The table collects calculated minimum optical phonon frequency and density for 10 crystals of space group P-4m2. The method was LDA, and the program GPAW 26.7.0.

| crystal | min. optical phonon at Γ (cm⁻¹) | density (g/cm³) |
|---|---|---|
| ZrHfO4 | 117.0 | 8.687 |
| SiGe2Pb | 50.7 | 6.280 |
| InBSb2 | 43.8 | 6.277 |
| Ga3InSb4 | 40.0 | 5.796 |
| Ge3C | 98.6 | 5.780 |
| Cd2SeS | 47.1 | 5.508 |
| Be4Te3Se | 77.6 | 5.132 |
| SiGe2Sn | 57.4 | 5.046 |
| Zn2SeS | 81.0 | 5.033 |
| Mg2SeS | 96.7 | 2.820 |

Looking down the column for minimum optical phonon frequency, we find the highest value for ZrHfO4 (117.0 cm⁻¹) and the lowest for Ga3InSb4 (40.0 cm⁻¹). Ordering the crystals by minimum optical phonon frequency does not bring any evident order to their density. A similar minimum optical phonon frequency does not mean a similar density. For Ge3C the values are 98.6 cm⁻¹ and 5.780 g/cm³, for Mg2SeS they are 96.7 cm⁻¹ and 2.820 g/cm³. The volumes from LDA are usually a little smaller than measured, so the densities derived from them are a little too high.